Using GPAW at the SCAN level, we obtain the density of states near the Fermi level and Fermi velocity for 13 crystals with the fcc structure. The table below summarizes them. All structures enter these calculations after a prior relaxation with PBEsol.

| crystal | DOS within 0.2 eV of the Fermi level (states/eV per atom) | mean Fermi velocity (×10⁵ m/s) |
|---|---|---|
| In | 0.40 | 15.920 |
| Ag | 0.25 | 14.824 |
| Au | 0.27 | 14.060 |
| Cu | 0.29 | 11.433 |
| K | 0.72 | 8.553 |
| Li | 0.47 | 8.497 |
| La | 1.70 | 4.693 |
| Pt | 1.62 | 4.514 |
| Ca | 1.15 | 4.108 |
| Ti | 1.53 | 3.623 |
| Fe | 0.93 | 3.540 |
| Pd | 1.98 | 3.033 |
| Sc | 1.84 | 2.800 |

- A higher Fermi velocity tends to go with a lower density of states near the Fermi level in this table.
- La and Fe depart from the trend. With a Fermi velocity of 4.693 ×10⁵ m/s, La exceeds Fe (3.540 ×10⁵ m/s), yet the density of states near the Fermi level of La, 1.70 states/eV per atom, is higher than that of Fe, 0.93 states/eV per atom.
- For the Fermi velocity, In marks the upper end of the table at 15.920 ×10⁵ m/s, and Sc marks the lower end at 2.800 ×10⁵ m/s.